Here we consider 8 crystals of four elements and report their density and maximum atomic spin moment, which were calculated at the r2SCAN level with the unnamed plane-wave code.

| crystal | density (g/cm³) | max. spin moment of an atom (μB) |
|---|---|---|
| Li2MgMn3O8 (R-3m) | 4.0 | 2.537 |
| MnInAsSe (R3m) | 4.9 | 4.492 |
| SrCoGe2O6 (C2/c) | 5.1 | 2.662 |
| ZrHfMo2O8 (C222) | 6.0 | 1.157 |
| Ti4Al3CoCu8 (P4/mmm) | 6.5 | 1.806 |
| Fe6SiGeB (P-6) | 7.5 | 2.512 |
| Ga2Co3GeSn (C2/c) | 8.6 | 0.881 |
| ZrRuPb2O6 (Fm-3m) | 8.8 | 1.117 |

The maximum atomic spin moment and the density broadly move in opposite directions: where the maximum atomic spin moment is larger, the density is usually lower. Not every pair follows this pattern. Although Fe6SiGeB has a larger maximum atomic spin moment than ZrHfMo2O8, 2.512 μB versus 1.157 μB, its density of 7.5 g/cm³ is higher than that of ZrHfMo2O8, which is 6.0 g/cm³.